We look at the maximum gap near the Fermi level and distance to the site's neighbours of 6 bismuth-doped crystals. The numbers are calculated, not measured. The method is PBE, and the program is GPAW.

```
crystal	crystal structure	defect	max. gap near the Fermi level (eV)	mean distance to neighbours (Å)
MoSeS	–	Bi-doped, sheet, cell of 36 atoms	0.49	2.7696
GaTe	–	Bi-doped, sheet, cell of 36 atoms	1.29	2.7138
Si4Ge	Cm	Bi-doped, cell of 30 atoms	0.51	2.6766
SiGeS4	I-4	Bi-doped, cell of 30 atoms	1.38	2.6120
SrCaF4	P4/mmm	Bi-doped, cell of 24 atoms	4.35	2.5944
CaF2	Pnma	Bi-doped, cell of 24 atoms	4.00	2.5693
```

Look at the distance to the site's neighbours and the maximum gap near the Fermi level side by side. Where the distance to the site's neighbours is larger, the maximum gap near the Fermi level is mostly smaller. Bi-doped GaTe and Bi-doped Si4Ge do not fit the tendency. Bi-doped GaTe has a larger distance to the site's neighbours (2.7138 Å, against 2.6766 Å for Bi-doped Si4Ge). Its maximum gap near the Fermi level is larger all the same (1.29 eV, against 0.51 eV). The range of the distance to the site's neighbours runs from 2.5693 Å for Bi-doped CaF2 to 2.7696 Å for Bi-doped MoSeS.